Bulk modulus and transverse speed of sound of crystals that contain hafnium

Calculated quantities: bulk modulus and transverse speed of sound. Set: 11 crystals that contain hafnium. Method: PBE. Program: CP2K.

| crystal | bulk modulus (GPa) | transverse speed of sound (km/s) |
|---|---|---|
| HfAs (rock salt) | 125.0 | 2.398 |
| ZrHfTiSiO8 (I-4m2) | 198.3 | 3.562 |
| Hf4ZnPt (C2/m) | 129.2 | 2.025 |
| HfTiCN (P4/mmm) | 258.1 | 4.560 |
| HfSiO4 (Cmmm) | 240.5 | 4.252 |
| HfCu2HgS4 (I-42m) | 65.9 | 1.651 |
| BaSrHfTiO6 (F-43m) | 161.6 | 3.914 |
| HfSi2SnO8 (I-4m2) | 191.4 | 3.888 |
| HfNbO4 (C2/m) | 175.7 | 2.794 |
| BaSrHf2O6 (Fm-3m) | 158.6 | 3.642 |
| HfSiO4 (F-43m) | 107.4 | 2.598 |

Crystals with a higher bulk modulus mostly have a higher transverse speed of sound as well. ZrHfTiSiO8 and BaSrHfTiO6 deviate from this tendency. ZrHfTiSiO8 has the higher bulk modulus of the two (198.3 GPa against 161.6 GPa), yet its transverse speed of sound is lower than that of BaSrHfTiO6 (3.562 km/s against 3.914 km/s). Hf4ZnPt and HfSiO4 (F-43m) also run counter to the tendency. Of the two, Hf4ZnPt has the higher bulk modulus (129.2 GPa versus 107.4 GPa), while its transverse speed of sound is lower (2.025 km/s versus 2.598 km/s). Splitting the table into the 3 crystals that contain titanium and the remainder gives mean bulk moduli of 206.0 GPa and 149.2 GPa, respectively. Of all entries, HfTiCN has the highest bulk modulus, 258.1 GPa, and HfCu2HgS4 the lowest, 65.9 GPa.